## Worked example: lattice parameters a of crystals of the CdI2 type

Let us work through a set of 15 crystals of the CdI2 type. Their lattice parameters a were calculated with VASP 6.6.1 at the LDA level and are listed below. Note the difference in kind here: the mean atomic mass comes from the formula alone, not from the calculations.

| crystal | a (Å) | mean atomic mass (u) |
|---|---|---|
| Co2Pd | 2.564 | 75 |
| ZnAl2 | 2.778 | 40 |
| Ag2F | 2.889 | 78 |
| Ag2O | 3.039 | 77 |
| SnO2 | 3.188 | 50 |
| TaSe2 | 3.407 | 113 |
| RuSe2 | 3.514 | 86 |
| PtS2 | 3.566 | 86 |
| NbTe2 | 3.618 | 116 |
| SiTe2 | 3.728 | 94 |
| PdSe2 | 3.731 | 88 |
| PtSe2 | 3.749 | 118 |
| SnSe2 | 3.808 | 92 |
| PdTe2 | 4.015 | 121 |
| PtTe2 | 4.030 | 150 |

Of all the crystals listed, PtTe2 has the largest lattice parameter a, 4.030 Å, while Co2Pd has the smallest, 2.564 Å. As a rule, lattice parameter a and mean atomic mass move together in this table. A larger lattice parameter a tends to come with a higher mean atomic mass, though not in every case. A departure from this is found for PdSe2 and TaSe2. Although the lattice parameter a of PdSe2 is larger (3.731 Å versus 3.407 Å), its mean atomic mass is lower (88 u versus 113 u). In the sequence PtS2 3.566 Å, PtSe2 3.749 Å, PtTe2 4.030 Å, only one element is replaced by the next one down its group, and each step raises the lattice parameter a.